For 15 point defects in crystals that contain molybdenum I have put together the substitution energy and density of states near the Fermi level below. None of these numbers are measured. They come from PBE calculations run in VASP.

| crystal | crystal structure | defect | substitution energy (eV) | DOS within 0.4 eV of the Fermi level (states/eV per atom) |
|---|---|---|---|---|
| NbAl6Mo | P4/mmm | Ge-doped, cell of 32 atoms | 0.920 | 0.38 |
| Al4RuMo | Cmmm | In-doped, cell of 36 atoms | 1.319 | 0.82 |
| NiMoSi | half-Heusler | Cu-doped, cell of 24 atoms | 1.481 | 1.00 |
| TaWMoN3 | P3m1 | Cl-doped, cell of 24 atoms | 3.781 | 0.35 |
| W2Mo5 | C2/m | Ta-doped, cell of 28 atoms | −0.533 | 0.57 |
| MoP | WC type | Se-doped, +2% biaxial strain in the (0001) plane, cell of 36 atoms | 1.404 | 0.44 |
| NbMoCN | P3m1 | O-doped, cell of 32 atoms | −1.155 | 0.41 |
| MoN | P6_3/mmc | S-doped, cell of 32 atoms | 1.886 | 0.47 |
| TiTaMo6 | P4/mmm | Zr-doped, cell of 32 atoms | 0.564 | 0.64 |
| ZrMoN2 | P-6m2 | Cl-doped, cell of 36 atoms | 3.372 | 0.48 |
| W3MoN4 | P-6m2 | O-doped, cell of 24 atoms | −0.343 | 0.50 |
| Al10WMo | P312 | Cd-doped, cell of 48 atoms | 1.360 | 0.20 |
| KAgMo2C2 | P-6m2 | Pt-doped, cell of 24 atoms | −0.750 | 0.66 |
| HfV2MoO8 | Cmmm | Ti-doped, cell of 24 atoms | −2.049 | 0.41 |
| NbMoN2 | P3m1 | Ta-doped, cell of 32 atoms | 0.247 | 0.33 |

The density of states near the Fermi level is highest for Cu-doped NiMoSi (1.00 states/eV per atom) and lowest for Cd-doped Al10WMo (0.20 states/eV per atom). I could not find any clear connection between the density of states near the Fermi level and the substitution energy in these crystals. We treat the defects as neutral, and the energies assume atoms are exchanged with the pure elements.